Maximum gap near the Fermi level, change in volume per atom and substitution energy in gallium-doped crystals

The table lists maximum gap near the Fermi level, change in volume per atom and substitution energy for 11 gallium-doped crystals. All values were calculated with PBEsol in VASP 6.6.1.

```
crystal   crystal structure                                                               defect  max. gap near the Fermi level (eV)  change in volume (%)  substitution energy (eV)
SiC                wurtzite                                           Ga-doped, cell of 36 atoms                                 2.1                 1.042                       2.5
TiO2               P4_2/mnm  Ga-doped, +1.2% biaxial strain in the (001) plane, cell of 24 atoms                                 1.9                 0.169                       5.5
Al2CS                  P3m1                                           Ga-doped, cell of 36 atoms                                 1.6                 0.090                       0.8
AlInCdO4               Imma                                           Ga-doped, cell of 28 atoms                                 1.4                −1.267                      −0.3
C                      Ia-3                                           Ga-doped, cell of 32 atoms                                 1.4                 5.644                       6.3
MgZnSe2                P3m1                                           Ga-doped, cell of 36 atoms                                 1.2                 1.220                       1.0
Si3Sn2C5                R3m                                           Ga-doped, cell of 30 atoms                                 1.0                 0.998                       1.6
Ca2ZnN2              I4/mmm                                           Ga-doped, cell of 25 atoms                                 0.6                −0.175                       0.2
Zn2CdSe3               P3m1                                           Ga-doped, cell of 24 atoms                                 0.4                 1.869                       1.0
SiPbC2                 P3m1                                           Ga-doped, cell of 36 atoms                                 0.3                 0.740                       1.0
Si3Ge                  C2/m                                           Ga-doped, cell of 32 atoms                                 0.3                 0.031                       0.5
```

Of all entries, Ga-doped C shows the largest change in volume per atom (5.644 %) and Ga-doped AlInCdO4 the smallest (−1.267 %). The table shows a tendency: a larger change in volume per atom goes mostly with a higher substitution energy. Ga-doped MgZnSe2 and Ga-doped TiO2 go against this. Ga-doped MgZnSe2 has the larger change in volume per atom (1.220 % against 0.169 %), yet its substitution energy is lower: 1.0 eV against 5.5 eV.